This report covers 11 point defects in crystals that contain oxygen. Their gap between filled and empty levels and maximum atomic spin moment were obtained from MS-B86bl calculations carried out with VASP. The crystal structures were relaxed beforehand with r2SCAN, a different method from the one used for these values.

```json
[
  {"crystal": "GeNi2O4", "crystal structure": "spinel", "defect": "Cl-doped, cell of 56 atoms", "gap between filled and empty levels (eV)": 0.00, "max. spin moment of an atom (μB)": 1.65},
  {"crystal": "LiNbO3", "crystal structure": "R3c", "defect": "25% Si", "gap between filled and empty levels (eV)": 0.13, "max. spin moment of an atom (μB)": 1.00},
  {"crystal": "ScVO4", "crystal structure": "I4_1/a", "defect": "Cd-doped, cell of 24 atoms", "gap between filled and empty levels (eV)": 1.45, "max. spin moment of an atom (μB)": 0.61},
  {"crystal": "Si2N2O", "crystal structure": "Cmc2_1", "defect": "Rh-doped, cell of 30 atoms", "gap between filled and empty levels (eV)": 0.97, "max. spin moment of an atom (μB)": 0.54},
  {"crystal": "SrWO4", "crystal structure": "I4_1/a", "defect": "Sc-doped, cell of 24 atoms", "gap between filled and empty levels (eV)": 0.00, "max. spin moment of an atom (μB)": 0.54},
  {"crystal": "TaInO4", "crystal structure": "P2/c", "defect": "Ge-doped, cell of 24 atoms", "gap between filled and empty levels (eV)": 0.07, "max. spin moment of an atom (μB)": 0.31},
  {"crystal": "Ca2SnO4", "crystal structure": "Pbam", "defect": "Cd-doped, cell of 28 atoms", "gap between filled and empty levels (eV)": 0.14, "max. spin moment of an atom (μB)": 0.26},
  {"crystal": "Sr4SnO6", "crystal structure": "R-3c", "defect": "Sb-doped, cell of 44 atoms", "gap between filled and empty levels (eV)": 0.05, "max. spin moment of an atom (μB)": 0.23},
  {"crystal": "Mg2GeO4", "crystal structure": "spinel", "defect": "B-doped, cell of 56 atoms", "gap between filled and empty levels (eV)": 0.00, "max. spin moment of an atom (μB)": 0.18},
  {"crystal": "SiO2", "crystal structure": "I-42d", "defect": "Bi-doped, cell of 48 atoms", "gap between filled and empty levels (eV)": 0.76, "max. spin moment of an atom (μB)": 0.17},
  {"crystal": "Sr3GeO5", "crystal structure": "P-43m", "defect": "Bi-doped, cell of 36 atoms", "gap between filled and empty levels (eV)": 0.64, "max. spin moment of an atom (μB)": 0.17}
]
```

We looked for a trend between the maximum atomic spin moment and the gap between filled and empty levels here and found none worth stating.